**Results for crystals of space group Imm2 that contain copper: formation energy, lattice parameter a and density**

This memo reports the formation energy, lattice parameter a and density of 6 crystals of space group Imm2 that contain copper. All values were calculated with PBE using GPAW 26.7.0.

```
crystal   formation energy (eV/atom)   a (Å)  density (g/cm³)
KInCuS3                      −0.3761  3.8771              3.9
NaInCuS3                     −0.3829  3.6974              4.1
Cu2GeSe3                     −0.2514  4.0519              5.4
BaSrCuO3                     −1.9599  3.7031              5.7
Cu2Te                         0.0961  4.3240              6.5
CeZnCu                       −0.2302  4.5193              7.6
```

In general, crystals with a higher formation energy also have a larger lattice parameter a, although the relation is not strict. This does not hold for NaInCuS3 and BaSrCuO3. The formation energy is −0.3829 eV/atom for NaInCuS3 and −1.9599 eV/atom for BaSrCuO3, whereas the lattice parameter a is 3.6974 Å for NaInCuS3 and 3.7031 Å for BaSrCuO3, so that the lattice parameter a of NaInCuS3 is smaller. The largest lattice parameter a in the table belongs to CeZnCu (4.5193 Å). The smallest belongs to NaInCuS3 (3.6974 Å).